Crystals that contain carbon: densities of states near the Fermi level

PBEsol calculations in VASP supply the densities of states near the Fermi level for the 17 crystals that contain carbon of this table. The geometries used here had been relaxed with PBE. Unlike the other columns, the mean atomic mass follows directly from the formula.

\begin{tabular}{lrrr}
\hline
crystal & structure & mean atomic mass (u) & DOS within 0.2 eV of the Fermi level (states/eV per atom) \\
\hline
Si2GeC & Cm & 35.20 & 0.131 \\
Ge3C & P-3m1 & 57.48 & 0.136 \\
Si3Ge3Sn2C2 & R3m & 56.36 & 0.147 \\
TaSi3Ge2C2 & Pm & 54.31 & 0.182 \\
Si2Ge3C3 & P3m1 & 38.76 & 0.203 \\
Si3Ge3Pb2C2 & R3m & 74.06 & 0.211 \\
Ta3CN2 & Amm2 & 97.15 & 0.220 \\
Zn3Cd3Te2C2 & Cmm2 & 81.26 & 0.236 \\
Hf3CN2 & I4/mmm & 95.92 & 0.244 \\
Zr2HfCN2 & Immm & 66.83 & 0.274 \\
Si2GeSnC2 & Imm2 & 45.26 & 0.275 \\
Ti2TaC3 & Immm & 52.12 & 0.276 \\
Ag6SeC & P-6m2 & 92.28 & 0.284 \\
RePC & Pmm2 & 76.40 & 0.332 \\
ZrHfCN & Pmn2\_1 & 73.93 & 0.354 \\
Na4Mg2CS2 & P4/mmm & 24.08 & 0.391 \\
K2Ge2CS & P3m1 & 44.59 & 0.717 \\
\hline
\end{tabular}

The density of states near the Fermi level and the mean atomic mass vary here without a clear connection.

These calculations say nothing about whether every crystal listed can be made, and some are known only on paper.